Below are shear modulus, transverse speed of sound and longitudinal speed of sound of 12 crystals that contain iridium. They come from PET-OMat-S calculations run in UPET.

| crystal | structure | shear modulus (GPa) | transverse speed of sound (km/s) | longitudinal speed of sound (km/s) |
|---|---|---|---|---|
| Co3IrSi4 | Pm | 93.89 | 3.42 | 6.3 |
| NbVIr2O8 | Cmm2 | 93.13 | 3.40 | 6.5 |
| Co7Ir | P-6m2 | 101.65 | 3.05 | 5.4 |
| Ni3IrRu4 | Fmm2 | 111.56 | 3.00 | 5.7 |
| Mn3PtIrMo3 | Pm | 104.44 | 2.86 | 5.4 |
| Co6PtRh4Ir | P1 | 94.76 | 2.76 | 4.8 |
| Co2IrSn3 | Cmmm | 64.99 | 2.53 | 4.6 |
| Nb2PtIrW4 | Pm | 106.16 | 2.53 | 4.9 |
| CoNi2Cu4Ir | Pm | 69.68 | 2.53 | 4.9 |
| PdIrSi2 | Pmm2 | 66.34 | 2.52 | 5.1 |
| Ir3Ru2Si10 | I4/mmm | 40.56 | 2.32 | 5.6 |
| ThLa2Cd3Ir3 | Amm2 | 30.14 | 1.63 | 3.5 |

The highest transverse speed of sound belongs to Co3IrSi4. The lowest belongs to ThLa2Cd3Ir3. The longitudinal speed of sound and the transverse speed of sound tend to rise together. The tendency does not hold for Ir3Ru2Si10 and Co6PtRh4Ir. Ir3Ru2Si10 has a higher longitudinal speed of sound (5.6 km/s vs. 4.8 km/s). Its transverse speed of sound is nonetheless lower (2.32 km/s vs. 2.76 km/s).